The values of maximum gap near the Fermi level and outward shift of the neighbours shown here for 7 potassium vacancies come from PBE calculations carried out in the unnamed code.

| crystal | crystal structure | defect | max. gap near the Fermi level (eV) | mean outward shift of neighbours (Å) |
|---|---|---|---|---|
| KBrO3 | R3m | K vacancy, cell of 44 atoms | 4.1 | 0.20 |
| CsKPdBr4 | Pmmm | K vacancy, cell of 27 atoms | 1.3 | 0.10 |
| KCrO2 | C2/m | K vacancy, cell of 31 atoms | 1.5 | 0.04 |
| K2GeAs2 | Ibam | K vacancy, cell of 29 atoms | 0.9 | 0.02 |
| K5Te3 | I4/m | K vacancy (15-fold site), cell of 31 atoms | 0.5 | -0.05 |
| K2BaSi4 | Ima2 | K vacancy (10-fold site), cell of 27 atoms | 1.2 | -0.06 |
| K4ZnAs2 | R-3m | K vacancy (9-fold site), cell of 27 atoms | 0.7 | -0.07 |

The maximum gap near the Fermi level is largest for the K vacancy in KBrO3 and smallest for the K vacancy in K5Te3, at 4.1 eV and 0.5 eV respectively. A larger outward shift of the neighbours tends to go with a larger maximum gap near the Fermi level, although not in every case. One exception is the K vacancy in CsKPdBr4 against the K vacancy in KCrO2: the K vacancy in CsKPdBr4 has the larger outward shift of the neighbours (0.10 Å against 0.04 Å), yet its maximum gap near the Fermi level is smaller, at 1.3 eV compared with 1.5 eV.